For each of 8 crystals of space group Cmmm that contain carbon, the table shows the lattice parameter c, mean nearest-neighbour distance, density and lattice parameter b. These are calculated values (GFN1-xTB, tblite).

| crystal | c (Å) | mean nearest-neighbour distance (Å) | density (g/cm³) | b (Å) |
|---|---|---|---|---|
| Ti3CN2 | 4.221 | 2.0908 | 5.4 | 12.689 |
| Ti8CN7 | 4.197 | 2.0766 | 5.5 | 11.894 |
| ScTi3C4 | 3.053 | 2.1275 | 4.9 | 8.661 |
| Ti4C3 | 3.045 | 2.1087 | 4.9 | 8.451 |
| Ti4C3O | 3.022 | 2.1294 | 5.2 | 8.573 |
| Ti4CN3 | 2.979 | 2.1050 | 5.4 | 8.433 |
| V4C3O | 2.916 | 2.0553 | 6.1 | 8.268 |
| V4C3 | 2.904 | 2.0420 | 5.9 | 8.151 |

The range of mean nearest-neighbour distance runs from 2.0420 Å for V4C3 up to 2.1294 Å for Ti4C3O. The density mostly goes down as the mean nearest-neighbour distance goes up. Ti4C3O and Ti4C3 are an exception. Ti4C3O has a larger mean nearest-neighbour distance than Ti4C3 (2.1294 Å and 2.1087 Å), but a higher density (5.2 g/cm³ and 4.9 g/cm³).